**Point defects in crystals that contain indium, calculated change in volume per atom and distance to the site's neighbours**

The table lists 7 point defects in crystals that contain indium with their change in volume per atom and distance to the site's neighbours, calculated with PBE in Quantum ESPRESSO.

```
crystal  crystal structure                     defect  change in volume (%)  mean distance to neighbours (Å)
In                  I4/mmm                   12.5% Ga                -3.624                             3.34
In2AsP               P2_13                   12.5% Te                 2.862                             2.97
AlInS3                 R-3                     25% Cd                 0.275                             2.72
InB2P3                  R3                   12.5% Sn                 7.777                             2.59
YIn3N4               Pm-3m                    12.5% C                 1.140                             2.39
Ga5InN6               P3m1                     20% Si                -0.928                             1.90
InBF4                 Pnma  O-doped, cell of 24 atoms                 0.864                             1.43
```

Distance to the site's neighbours: maximum for In with 12.5% Ga (3.34 Å), minimum for O-doped InBF4 (1.43 Å). The change in volume per atom does not follow the distance to the site's neighbours in any clear way here.